Computed maximum gap near the Fermi level, defect formation energy and maximum shift of a host atom of point defects in crystals that contain fluorine

This table gives computed maximum gap near the Fermi level, defect formation energy and maximum shift of a host atom for 11 point defects in crystals that contain fluorine. The calculations used PBEsol as implemented in the unnamed plane-wave code.

```
crystal,crystal structure,defect,max. gap near the Fermi level (eV),defect formation energy (eV),max. shift of a host atom (Å)
PbClF,Pmmn,"F interstitial, −2% biaxial strain in the (100) plane, cell of 25 atoms",2.75,0.19,0.3
ZrVF6,Fm-3m,"F interstitial, cell of 33 atoms",1.10,-2.81,0.5
PaNa3F8,I4/mmm,"He interstitial, cell of 25 atoms",4.47,0.28,0.0
RbCaF3,cubic perovskite,"F vacancy, cell of 39 atoms",5.14,6.38,0.1
LiF,rock salt,"F vacancy, cell of 53 atoms",5.86,1.09,0.0
Cr2F5,C2/c,"Cu interstitial, cell of 29 atoms",0.47,3.06,0.2
CsAs4F13,I-4,"F vacancy (site 4 of 4), cell of 35 atoms",2.37,4.44,0.4
K2SiF6,Fm-3m,"H interstitial, cell of 37 atoms",3.87,2.52,0.0
RbKAlAgF6,F-43m,"K vacancy, cell of 39 atoms",3.52,4.61,0.1
CaF2,fluorite,"H interstitial, cell of 25 atoms",2.88,2.50,0.0
CuSnF6,P-1,"Cu vacancy, cell of 31 atoms",2.85,4.32,0.3
```

The maximum gap near the Fermi level reaches its maximum of 5.86 eV for the F vacancy in LiF. Its minimum, 0.47 eV, belongs to the Cu interstitial in Cr2F5. We observe an inverse trend between the maximum gap near the Fermi level and the maximum shift of a host atom. Exceptions may occur. An exception appears for the F vacancy in RbCaF3 and the H interstitial in CaF2. Their maximum gaps near the Fermi level are 5.14 eV and 2.88 eV, so the maximum gap near the Fermi level of the F vacancy in RbCaF3 is larger. Their maximum shifts of a host atom are 0.1 Å and 0.0 Å, so the maximum shift of a host atom of the F vacancy in RbCaF3 is larger. The H interstitial in CaF2 and the Cu vacancy in CuSnF6 have nearly the same maximum gap near the Fermi level, at 2.88 eV and 2.85 eV. Their maximum shifts of a host atom differ clearly, at 0.0 Å and 0.3 Å.

Defect energies are for neutral defects. Atoms are exchanged with the pure elements.